For each of 13 films that contain lithium, ionisation energy, mean nearest-neighbour distance and minimum direct gap are given. These were obtained with LDA, run in VASP 6.6.1.

| crystal | crystal structure | film | ionisation energy (eV) | mean nearest-neighbour distance (Å) | minimum direct gap (eV) |
|---|---|---|---|---|---|
| LiSbSe2(010) | Cm | 8.4 Å | 5.00 | 2.5688 | 0.164 |
| LiZnSb(11-20) | P6_3mc | 6.5 Å | 4.62 | 2.6383 | 0.748 |
| RbLiO(11-20) | P6_3/mmc | 6.8 Å | 2.28 | 2.0261 | 1.157 |
| LiBeAs(001) | P4/nmm | 12.1 Å | 3.43 | 2.4115 | 1.167 |
| Li2TaNbN4(010) | C2/m | 6.1 Å | 4.73 | 1.9485 | 1.482 |
| Li3AlGa2O6(100) | C2/m | 8.6 Å | 5.51 | 1.8932 | 2.126 |
| Li3Zn2SbO6(010) | C2/m | 13.4 Å | 5.91 | 1.9993 | 2.504 |
| LiGaO2(11-20) | R-3m | 5.8 Å | 6.28 | 1.8953 | 2.535 |
| LiAsO3(11-20) | R-3 | 9.6 Å | 7.74 | 1.8088 | 2.971 |
| Li3ICl2(100) | I4/mmm | 7.8 Å | 5.26 | 2.4538 | 3.110 |
| KLiNb2O6(0001) | – | 9 Å, K at the surface | 3.70 | 1.9572 | 3.366 |
| NaLiNb2O6(0001) | – | 9 Å, Na at the surface | 5.17 | 1.9297 | 4.019 |
| LiNbO3(0001) | R-3 | 4.6 Å | 6.92 | 1.8899 | 4.074 |

A higher ionisation energy mostly goes with a smaller mean nearest-neighbour distance here. Against this trend, the mean nearest-neighbour distance of Li3ICl2(100) (2.4538 Å) is larger than that of KLiNb2O6(0001) (1.9572 Å), even though the ionisation energy of Li3ICl2(100) (5.26 eV) is higher than that of KLiNb2O6(0001) (3.70 eV). A close match in ionisation energy is found for Li3ICl2(100) and NaLiNb2O6(0001), at 5.26 eV and 5.17 eV. In mean nearest-neighbour distance they are clearly apart, at 2.4538 Å and 1.9297 Å.